## Density of states near the Fermi level, distance to the site's neighbours and change in volume per atom of point defects in crystals that contain carbon

For 18 point defects in crystals that contain carbon, the density of states near the Fermi level, distance to the site's neighbours and change in volume per atom were calculated with PBE in the unnamed code and collected in the table below.

```
crystal      crystal structure                                                                defect  DOS within 0.4 eV of the Fermi level (states/eV per atom)  mean distance to neighbours (Å)  change in volume (%)
Si2GeC                  Pmc2_1                                                                 25% P                                                       0.18                             2.34                -1.353
Si3Ge2Sn2C3                R3m                                            As-doped, cell of 40 atoms                                                       0.16                             2.12                -0.757
TaNb3C3                    R3m  Mo-doped, +1.5% biaxial strain in the (0001) plane, cell of 28 atoms                                                       0.38                             2.15                -0.552
TiTaV2C4                  P2/c                                                                25% Cr                                                       0.44                             2.11                -0.404
Ta2VSi3C6                 P3m1                                                               4.17% N                                                       0.40                             1.96                -0.267
Si4Ge2SnC3                 R3m                                            As-doped, cell of 40 atoms                                                       0.15                             2.34                -0.252
Ti3NbAl2C2                P3m1                                             F-doped, cell of 32 atoms                                                       0.44                             2.27                 0.088
Ta3AlC2               P6_3/mmc                                             O-doped, cell of 48 atoms                                                       0.24                             2.29                 0.130
HfNb3C2N2                P-6m2                                             O-doped, cell of 32 atoms                                                       0.37                             2.30                 0.210
HfNbCN                     R3m                                                                25% Zr                                                       0.33                             2.29                 0.349
SnGeSiC                     Pm                                                               8.33% B                                                       0.09                             2.14                 0.537
La6In2CO                P4/mmm                                                              3.33% Ba                                                       0.68                             2.83                 0.735
Zr6CN3                      R3                                             F-doped, cell of 30 atoms                                                       0.51                             2.41                 0.912
TaMoCN                    P3m1                                                                 25% O                                                       0.40                             2.32                 0.942
NbV2C3                   P-3m1                                                               12.5% W                                                       0.49                             2.14                 1.477
NbSiC2                      Cm                     25% Sb, +1.2% biaxial strain in the (11-20) plane                                                       0.32                             2.12                 2.933
Ge3C                      C2/m                                                              8.33% Sb                                                       0.17                             2.23                 4.448
ZnSiCS                     R3m                                            As-doped, cell of 28 atoms                                                       0.24                             2.29                10.007
```

In these data, the change in volume per atom did not follow the distance to the site's neighbours in any recognisable way. As-doped ZnSiCS showed the largest change in volume per atom in the table (10.007 %), while the smallest change in volume per atom, -1.353 %, was found for Si2GeC with 25% P.